Mean nearest-neighbour distance, density and density of states near the Fermi level across crystals that contain nickel

We calculate the mean nearest-neighbour distance, density and density of states near the Fermi level of 8 crystals that contain nickel with PBEsol in Quantum ESPRESSO 7.5 and collect the values in the table below. We obtain the mean atomic mass from the formula, not from the calculations.

| crystal | mean nearest-neighbour distance (Å) | density (g/cm³) | DOS within 0.2 eV of the Fermi level (states/eV per atom) | mean atomic mass (u) |
|---|---|---|---|---|
| NiSn (CsCl type) | 2.732 | 9.385 | 0.55 | 88.7 |
| La2Ni3 (Cmce) | 2.643 | 8.214 | 0.84 | 90.8 |
| Al3NiRhIr (P3m1) | 2.528 | 9.337 | 0.54 | 72.5 |
| TiNi4W (C2/m) | 2.522 | 10.815 | 0.61 | 77.7 |
| HfTi2NiSi4 (Pm) | 2.415 | 6.249 | 0.54 | 55.7 |
| CoNiCu (C2/m) | 2.405 | 9.386 | 0.91 | 60.4 |
| NiMoP2 (P6_3/mmc) | 2.318 | 6.855 | 0.28 | 54.1 |
| LaNiO3 (cubic perovskite) | 2.049 | 7.527 | 0.28 | 49.1 |

TiNi4W has the highest density in the table, 10.815 g/cm³, and HfTi2NiSi4 the lowest, 6.249 g/cm³. A higher density of states near the Fermi level tends to go with a higher density.

La2Ni3 breaks the pattern relative to NiSn. Its density of states near the Fermi level is higher (0.84 states/eV per atom against 0.55 states/eV per atom), and still its density is lower (8.214 g/cm³ against 9.385 g/cm³). The density of states near the Fermi level barely separates NiSn (0.55 states/eV per atom) from HfTi2NiSi4 (0.54 states/eV per atom), while the density does: 9.385 g/cm³ against 6.249 g/cm³.